For 6 crystals with the fluorite structure, the band gap and mean nearest-neighbour distance below were calculated with r2SCAN+D3(BJ) using GPAW.

\begin{tabular}{lrr}
\hline
crystal & band gap (eV) & mean nearest-neighbour distance (Å) \\
\hline
CaF2 & 8.06 & 2.350 \\
SrF2 & 7.68 & 2.495 \\
BaF2 & 7.40 & 2.677 \\
BaCl2 & 6.05 & 3.165 \\
ZrSe2 & 0.00 & 2.834 \\
CuCl2 & 0.00 & 2.642 \\
\hline
\end{tabular}

A larger band gap tends to go with a smaller mean nearest-neighbour distance. BaCl2 is an exception: its band gap is larger than that of CuCl2 (6.05 eV against 0.00 eV), yet its mean nearest-neighbour distance is larger (3.165 Å against 2.642 Å). Of these crystals, BaCl2 has the largest mean nearest-neighbour distance, at 3.165 Å, and CaF2 the smallest mean nearest-neighbour distance, at 2.350 Å.